## Table of work function, maximum atomic spin moment and density of states near the Fermi level for films that contain iron

Here are the work function, maximum atomic spin moment and density of states near the Fermi level of 16 films that contain iron, as obtained from PBEsol calculations with VASP.

\begin{tabular}{lrrrrr}
\hline
crystal & crystal structure & film & work function (eV) & max. spin moment of an atom (μB) & DOS within 0.2 eV of the Fermi level (states/eV per atom) \\
\hline
TiFeSb(110) & half-Heusler & 4.2 Å & 4.117 & 0.85 & 0.866 \\
CrFe4(100) & C2/m & 17.2 Å & 4.209 & 2.47 & 0.931 \\
MnFe3Ni(100) & – & 12 Å, Mn at the surface & 4.507 & 2.58 & 1.467 \\
AlFeCo(010) & – & 8 Å, Al at the surface & 4.597 & 2.29 & 0.803 \\
FeCo4(001) & C2/m & 10.5 Å & 4.656 & 2.43 & 1.065 \\
FeCoPd(110) & I4mm & 7.8 Å & 4.789 & 2.97 & 1.093 \\
FeNiB2(010) & Amm2 & 7.1 Å & 4.810 & 1.94 & 0.589 \\
MnFeCo2(001) & – & 8 Å, Mn at the surface & 4.823 & 3.26 & 0.906 \\
FePt(11-20) & R-3m & 5.4 Å & 4.826 & 3.03 & 0.963 \\
MnFeNi2(110) & Pmmm & 6.0 Å & 4.847 & 3.43 & 1.186 \\
Fe2CoMo(110) & – & 8 Å, Mo at the surface & 4.867 & 2.41 & 1.270 \\
FeCo(110) & – & 8 Å, Fe at the surface & 4.978 & 2.83 & 0.705 \\
MnFe2(001) & Fmmm & 17.8 Å & 4.982 & 2.20 & 1.236 \\
FeCoNiPt(110) & Pmm2 & 6.3 Å & 5.239 & 2.91 & 0.983 \\
FeNiF4(010) & Cmmm & 10.1 Å & 5.455 & 3.86 & 0.847 \\
Fe2Co3Pt15(111) & – & 11 Å, Fe at the surface & 5.498 & 3.18 & 1.391 \\
\hline
\end{tabular}

The extremes of the density of states near the Fermi level are MnFe3Ni(100) at 1.467 states/eV per atom and FeNiB2(010) at 0.589 states/eV per atom. There is no clear trend between the density of states near the Fermi level and the work function here. Split the table into the 4 crystals that contain manganese and the others: the mean density of states near the Fermi level is 1.199 states/eV per atom for the first group and 0.959 states/eV per atom for the second.